Here we have 9 crystals of space group P-6m2 that contain sulfur, and the table gives their elastic constant C13, formation energy and elastic constant C33 as we calculate them with PBE+D3(BJ) in the unnamed code.

| crystal | C13 (GPa) | formation energy (eV/atom) | C33 (GPa) |
|---|---|---|---|
| HfMoS4 | 8.74 | -1.1670 | 55 |
| ZrMoS4 | 9.35 | -1.1612 | 56 |
| TiMoS4 | 10.49 | -1.1345 | 59 |
| TaNbW2Se4S4 | 9.54 | -0.8770 | 71 |
| MoSeS | 11.84 | -0.8372 | 64 |
| NbTeS | 24.72 | -0.7736 | 71 |
| WSeS | 11.60 | -0.7492 | 67 |
| GaInS2 | 11.25 | -0.6416 | 38 |
| WTeS | 12.91 | -0.4370 | 70 |

Elastic constant C13 and formation energy tend to move together here: a higher elastic constant C13 usually comes with a higher formation energy. One exception shows up with MoSeS and GaInS2: MoSeS has the higher elastic constant C13 (11.84 GPa against 11.25 GPa), and still its formation energy is lower, -0.8372 eV/atom against -0.6416 eV/atom. Group the 4 crystals that contain molybdenum together, and their mean formation energy comes to -1.0750 eV/atom. The rest come to -0.6957 eV/atom.